Calculated surface energy and band gap of films with (010) faces that contain oxygen

This table gives 9 films with (010) faces that contain oxygen and their surface energy and band gap. All values come from PBEsol calculations run in the unnamed plane-wave code.

| crystal | crystal structure | film | surface energy (J/m²) | band gap (eV) |
|---|---|---|---|---|
| ScTaO4(010) | P2/c | 5.7 Å | 0.9 | 4.101 |
| NbAlO4(010) | Pnc2 | 4.6 Å | 1.2 | 3.910 |
| HfO2(010) | Pnma | 9.9 Å | 1.4 | 3.689 |
| Y2Hf2O7(010) | C2/m | 4.7 Å | 1.3 | 3.184 |
| SrCa4O5(010) | C2/m | 3.4 Å | 1.2 | 2.336 |
| CaO2(010) | C2/c | 8.9 Å | 1.4 | 2.152 |
| MgZnO2(010) | Pmc2_1 | 5.6 Å | 1.2 | 2.094 |
| TiIr2WO8(010) | Immm | 9.7 Å | 1.6 | 0.000 |
| TiNbO4(010) | Cmmm | 10.1 Å | 0.6 | 0.000 |

Knowing the surface energy of a crystal in this table says little about its band gap.